The distance to the site's neighbours, density of states near the Fermi level and change in volume per atom of 13 point defects in crystals that contain palladium are shown below. They were computed with VASP 6.6.1 at the LDA level.

| crystal | crystal structure | defect | mean distance to neighbours (Å) | DOS within 0.4 eV of the Fermi level (states/eV per atom) | change in volume (%) |
|---|---|---|---|---|---|
| CoPdO2 | R-3m | 25% Fe | 1.88 | 0.5 | 0.42 |
| PdSe2 | Pa-3 | 25% Cu | 2.51 | 0.6 | -1.41 |
| PdTeSe | P3m1 | Cl-doped, cell of 27 atoms | 2.59 | 0.4 | 0.45 |
| NiPdSi | P-62m | 16.7% Pt | 2.62 | 0.2 | 0.30 |
| ZnBe4Pd | F-43m | In-doped, cell of 24 atoms | 2.62 | 0.1 | 3.44 |
| NiPd | R-3m | 6.25% Al | 2.63 | 1.4 | 0.55 |
| Cu7Pd | Pmmm | 7.14% Cd | 2.63 | 0.3 | 3.94 |
| PdPt3Si2Ge2 | Pm | 25% Al | 2.64 | 0.2 | -0.82 |
| Pd | fcc | Sb-doped, cell of 27 atoms | 2.74 | 1.4 | 1.18 |
| AuPd | R-3m | Zn-doped, cell of 32 atoms | 2.75 | 0.6 | -0.77 |
| In2Pd8Se | P4/mmm | 12.5% Sn | 2.79 | 0.4 | 0.08 |
| Ag2Au2PdSb | P-4m2 | 12.5% Cd | 2.80 | 0.4 | 0.50 |
| PdSb | NiAs type | Pb-doped, cell of 32 atoms | 2.81 | 0.4 | 0.25 |

The smallest change in volume per atom is found for PdSe2 with 25% Cu, with -1.41 %. The largest is found for Cu7Pd with 7.14% Cd, with 3.94 %. In this table, the density of states near the Fermi level and the change in volume per atom show no clear relation.